### Crystals of space group P3m1 that contain sulfur: density, lattice parameter a and formation energy

We calculated the density, lattice parameter a and formation energy of 15 crystals of space group P3m1 that contain sulfur with PBE+D3(BJ), using GPAW 26.7.0, and the results are listed below. The mean atomic mass column is not computed by the method. It is fixed by the formula of each crystal.

```
crystal      density (g/cm³)  mean atomic mass (u)   a (Å)  formation energy (eV/atom)
W3MoSeS7               7.456                    79  3.1660                      -0.932
Mo4TeSe3S4             6.419                    73  3.2362                      -0.775
ReW3Se7S               9.488                   110  3.2467                      -0.489
ReMo2SnS8              5.651                    63  3.2844                      -0.600
TiWSe2S2               6.587                    76  3.2848                      -0.936
NbMo3Se7S              6.799                    80  3.2936                      -0.754
Nb2Mo2Se5S3            6.174                    72  3.2977                      -0.869
Ti2Mo2Se5S3            5.580                    65  3.2995                      -0.935
Nb2TeS3                5.628                    68  3.3757                      -0.985
VSnS4                  4.153                    50  3.4731                      -0.667
NbSbS4                 4.592                    57  3.4931                      -0.641
Ge2Sn2SeS7             4.477                    57  3.5601                      -0.401
VSn2Te3SeS2            6.048                    90  3.7536                      -0.311
Sn4Te4SeS3             6.067                    97  3.8921                      -0.245
Na2Al2Se3S             3.147                    46  3.9485                      -0.872
```

Crystals with a higher density tend to have a smaller lattice parameter a, though not in every case. The tendency does not hold for Sn4Te4SeS3 and Ti2Mo2Se5S3. The density of Sn4Te4SeS3 is 6.067 g/cm³ and that of Ti2Mo2Se5S3 is 5.580 g/cm³, but the lattice parameter a of Sn4Te4SeS3 (3.8921 Å) is larger than that of Ti2Mo2Se5S3 (3.2995 Å).